**Surface energy and mean nearest-neighbour distance across films with (110) faces that contain nitrogen**

This table holds calculated values of surface energy and mean nearest-neighbour distance for 11 films with (110) faces that contain nitrogen. The calculations used MACE-MPA-0 and were run in MACE.

```
crystal        crystal structure    film  surface energy (J/m²)  mean nearest-neighbour distance (Å)
YInN2(110)                P4/mmm   9.5 Å                   0.81                                 2.35
MgHf2IN3(110)             P4/mmm   6.7 Å                   0.66                                 2.30
Y2Sc3N5(110)              I4/mmm   7.0 Å                   1.07                                 2.23
InN(110)             zinc blende   7.1 Å                   1.27                                 2.13
ScN(110)               rock salt   9.5 Å                   2.49                                 2.11
ZrTi3N4(110)              P4/mmm   6.5 Å                   1.32                                 2.09
TiN(110)               rock salt   8.9 Å                   2.57                                 2.06
Ta2N(110)               I4_1/amd   6.2 Å                   2.28                                 2.05
Ti2N(110)               I4_1/amd   5.8 Å                   2.51                                 1.98
InAlN2(110)                I-42d   9.9 Å                   1.69                                 1.93
BN(110)              zinc blende  11.5 Å                   2.87                                 1.54
```

At the top of the surface energy range stands BN(110) with 2.87 J/m². At the bottom stands MgHf2IN3(110) with 0.66 J/m². The table shows a tendency for the mean nearest-neighbour distance to drop as the surface energy rises.

Compare TiN(110) and InAlN2(110): the surface energy is 2.57 J/m² for TiN(110) and 1.69 J/m² for InAlN2(110), while the mean nearest-neighbour distance is 2.06 Å and 1.93 Å. Against the tendency, the mean nearest-neighbour distance of TiN(110) is larger. Among the 3 crystals that contain indium, the surface energy averages 1.26 J/m². Outside this group the average is 1.97 J/m².